# Calculated Poisson's ratio, band gap, formation energy and mean nearest-neighbour distance for crystals of three elements

For 17 crystals of three elements, Poisson's ratio, band gap, formation energy and mean nearest-neighbour distance were calculated with rVV10 using the unnamed plane-wave code. The results are tabulated below.

| crystal | structure | Poisson's ratio | band gap (eV) | formation energy (eV/atom) | mean nearest-neighbour distance (Å) |
|---|---|---|---|---|---|
| PNF2 | Cmc2_1 | 0.2971 | 5.4 | −1.74 | 1.5694 |
| WMo3S8 | P-6m2 | 0.2404 | 0.8 | −0.95 | 2.4366 |
| MgGa2Se4 | R-3m | 0.2917 | 0.0 | −0.75 | 2.4599 |
| Zn2Al2Se5 | P-3m1 | 0.2913 | 0.4 | −0.65 | 2.4816 |
| W3Te2S4 | P1 | 0.2761 | 0.8 | −0.58 | 2.5105 |
| Ga2SeS4 | C2/m | 0.2475 | 1.2 | −0.51 | 2.3287 |
| Pt2Sn3S10 | C2/m | 0.2641 | 1.0 | −0.49 | 2.5137 |
| Ti2Te2C | I4/mmm | 0.2600 | 0.0 | −0.44 | 2.4015 |
| Ga4Te3S | Cm | 0.2545 | 0.4 | −0.40 | 2.5436 |
| SeCO | R3m | 0.2734 | 3.6 | −0.39 | 1.3553 |
| Sn4Se7S | P3m1 | 0.2887 | 0.2 | −0.32 | 2.7402 |
| NiPt2Se6 | R-3 | 0.2859 | 0.0 | −0.31 | 2.4857 |
| Ni2PtSe6 | R-3 | 0.3014 | 0.0 | −0.28 | 2.4563 |
| TaWTe4 | P-6m2 | 0.2428 | 0.0 | −0.10 | 2.8022 |
| W2Te3Se | P-3m1 | 0.2191 | 0.5 | −0.07 | 2.7081 |
| W2Te3Se | P-6m2 | 0.2177 | 0.3 | −0.07 | 2.7217 |
| CdCoSe2 | P-4m2 | 0.3211 | 0.0 | −0.01 | 2.6391 |

The Poisson's ratio and the mean nearest-neighbour distance show no clear relation in this table. Averaged over the 5 crystals that contain tungsten, the Poisson's ratio is 0.2392. For the rest it is 0.2814. W3Te2S4 and SeCO match closely in Poisson's ratio, at 0.2761 and 0.2734, while their mean nearest-neighbour distance values, 2.5105 Å and 1.3553 Å, are clearly apart. Of the crystals listed, CdCoSe2 has the highest Poisson's ratio (0.3211) and W2Te3Se (P-6m2) the lowest Poisson's ratio (0.2177).